### Outward shift of the neighbours, defect formation energy and maximum shift of a host atom of point defects in crystals that contain oxygen: calculated values

The following table covers 16 point defects in crystals that contain oxygen. The outward shift of the neighbours, defect formation energy and maximum shift of a host atom given there were calculated in UPET with PET-OMAD-S.

| crystal | crystal structure | defect | mean outward shift of neighbours (Å) | defect formation energy (eV) | max. shift of a host atom (Å) |
|---|---|---|---|---|---|
| MoSeO | P2_13 | Se vacancy, cell of 23 atoms | 0.2 | 1.44 | 0.601 |
| AlAuSb4O12 | P2/m | Sb vacancy (site 1 of 2), cell of 35 atoms | 0.1 | 5.04 | 0.511 |
| WSnO4 | I4_1md | W vacancy, cell of 23 atoms | 0.3 | 1.91 | 0.503 |
| BaPbSO6 | F-43m | Ba vacancy, cell of 35 atoms | 0.2 | 7.39 | 0.480 |
| Si3Ge2O10 | Imm2 | Ge-on-Si antisite (site 1 of 2), cell of 30 atoms | 0.1 | 3.55 | 0.476 |
| La2BiO2 | I4/mmm | La vacancy, cell of 24 atoms | 0.2 | 6.54 | 0.449 |
| SiO2 | P6_322 | O vacancy (site 2 of 2), cell of 35 atoms | -0.4 | 1.12 | 0.366 |
| ScAlCu2O4 | C2/m | Sc-on-Al antisite, cell of 32 atoms | 0.1 | -1.39 | 0.163 |
| CsOs2O6 | Fd-3m | Cs vacancy, cell of 35 atoms | 0.1 | 3.32 | 0.156 |
| CaCuO2 | P4/mmm | Ca vacancy, cell of 31 atoms | 0.1 | 6.91 | 0.139 |
| Ta2O5 | Cmmm | O vacancy (site 2 of 3), cell of 27 atoms | 0.0 | 2.11 | 0.131 |
| Ir2RuWO8 | Cmmm | W-on-Ir antisite, cell of 24 atoms | 0.0 | -3.12 | 0.106 |
| Sr2TaAlO6 | Fm-3m | Sr vacancy, cell of 39 atoms | 0.1 | 8.13 | 0.069 |
| ReWO6 | P4/mmm | W-on-Re antisite, cell of 32 atoms | 0.0 | -1.73 | 0.026 |
| MgZnCdO3 | P3m1 | Zn-on-Mg antisite, cell of 24 atoms | 0.0 | 2.80 | 0.023 |
| TaNbO5 | Pmm2 | Nb-on-Ta antisite (5-fold site), cell of 28 atoms | 0.0 | 0.63 | 0.012 |

The largest maximum shift of a host atom belongs to the Se vacancy in MoSeO (0.601 Å), and the smallest maximum shift of a host atom to the Nb-on-Ta antisite in TaNbO5 (0.012 Å). The maximum shift of a host atom and the outward shift of the neighbours tend to rise together: crystals with a larger maximum shift of a host atom mostly show a larger outward shift of the neighbours. An exception can be seen in the O vacancy in SiO2, whose maximum shift of a host atom (0.366 Å) is larger than that of the Sr vacancy in Sr2TaAlO6 (0.069 Å), while its outward shift of the neighbours (-0.4 Å) is smaller than that of the Sr vacancy in Sr2TaAlO6 (0.1 Å). A further exception concerns the Sb vacancy in AlAuSb4O12 and the La vacancy in La2BiO2: the Sb vacancy in AlAuSb4O12 has the larger maximum shift of a host atom of the two (0.511 Å against 0.449 Å), yet its outward shift of the neighbours is smaller than that of the La vacancy in La2BiO2 (0.1 Å against 0.2 Å). The mean maximum shift of a host atom is 0.071 Å for the 3 crystals that contain tantalum, against 0.308 Å for the rest.

The defects are neutral, and their energies refer to atoms exchanged with the pure elements.